## Table of band gaps for crystals that contain sulfur

The table below gives calculated band gaps for 7 crystals that contain sulfur, obtained with revPBE+D3 as implemented in SIESTA. Geometry relaxation was done separately with PBEsol, and the resulting structures were used as they stood. Unlike the other columns, the mean atomic mass comes straight from the composition and involves no calculation of the crystal. With revPBE+D3, calculated band gaps generally fall below the measured ones. The calculations say nothing about whether all of these crystals can be made. Some have only ever been proposed in theory.

| crystal | band gap (eV) | mean atomic mass (u) |
|---|---|---|
| ZnCdSeS (Pm) | 1.4 | 72.2 |
| Zn3CdSe2S2 (Pm) | 1.8 | 66.3 |
| ZnCd3Se2S2 (Pm) | 1.1 | 78.1 |
| Zn2SeS (Pmn2_1) | 2.0 | 60.4 |
| Cu2BiS3 (P2_1/c) | 0.0 | 72.0 |
| Cd2SeS (Pmn2_1) | 1.1 | 84.0 |
| CaCdS2O8 (Amm2) | 3.7 | 28.7 |

On the whole, mean atomic mass and band gap move in opposite directions: where the mean atomic mass is higher, the band gap tends to be smaller. The trend does not hold for ZnCd3Se2S2 and Cu2BiS3. Although ZnCd3Se2S2 has the higher mean atomic mass of the two (78.1 u versus 72.0 u), its band gap of 1.1 eV is larger than that of Cu2BiS3 (0.0 eV). CaCdS2O8 has the largest band gap of all entries, at 3.7 eV. At the other end is Cu2BiS3, with 0.0 eV.